This table lists the degree of spin polarisation near the Fermi level, maximum atomic spin moment and density of 6 crystals that contain yttrium. All values were calculated with PBE in GPAW.

```
crystal,degree of spin polarisation (%),max. spin moment of an atom (μB),density (g/cm³)
YRu3SiSn (P-6m2),13.18,0.21,8.3
YNi5 (P6/mmm),33.36,0.39,7.8
LaYCo4P4 (C2/m),1.45,0.75,6.6
YFeTe3 (cubic perovskite),58.77,2.26,6.4
CeY (R-3m),48.38,0.58,6.2
YTiO3 (R-3c),88.44,0.71,5.2
```

Compare the degree of spin polarisation near the Fermi level with the density. On the whole, a higher degree of spin polarisation near the Fermi level comes with a lower density. The tendency does not always hold. For YRu3SiSn the degree of spin polarisation near the Fermi level is 13.18 %, for LaYCo4P4 it is 1.45 %. The density of YRu3SiSn is 8.3 g/cm³, which is higher than the 6.6 g/cm³ of LaYCo4P4. YRu3SiSn has the highest density in the table, at 8.3 g/cm³. YTiO3 has the lowest density, at 5.2 g/cm³.